Crystals of space group P-6m2 that contain nitrogen: calculated density, elastic constant C44, lattice parameter a and transverse speed of sound

The table below lists the density, elastic constant C44, lattice parameter a and transverse speed of sound of 9 crystals of space group P-6m2 that contain nitrogen, all calculated with MACE-MPA-0 in MACE.

```
crystal    density (g/cm³)  C44 (GPa)   a (Å)  transverse speed of sound (km/s)
Nb2W3C2N3             12.8       76.3  2.9102                             2.974
Nb2MoCN2               8.2       68.5  2.9504                             3.592
HfTi5N6                7.1      132.4  2.9651                             4.951
TaMo3N4               10.6      160.7  2.8822                             4.137
WMo2N3                11.6      205.0  2.8215                             4.311
Nb4VC2N3               7.5      102.5  2.9614                             4.316
TaCrMo2N4             10.0      130.6  2.8587                             3.970
Zr3MoN4                7.5      111.2  3.1604                             4.033
Ti2TaN3                8.6       58.0  2.9325                             3.922
```

Among all entries, the highest elastic constant C44 is found for WMo2N3 and the lowest elastic constant C44 for Ti2TaN3, with values of 205.0 GPa and 58.0 GPa respectively. The transverse speed of sound and the elastic constant C44 broadly rise together. Where the transverse speed of sound is higher, the elastic constant C44 is usually higher too. A counterexample is provided by HfTi5N6, whose transverse speed of sound of 4.951 km/s is higher than the 4.311 km/s of WMo2N3, while its elastic constant C44 of 132.4 GPa is lower than that of WMo2N3, which is 205.0 GPa. WMo2N3 and Nb4VC2N3 have almost the same transverse speed of sound, 4.311 km/s and 4.316 km/s, yet their values of the elastic constant C44 differ clearly, at 205.0 GPa and 102.5 GPa. Whether all of these crystals can be made is not something calculations of this kind can show, and some exist only on paper.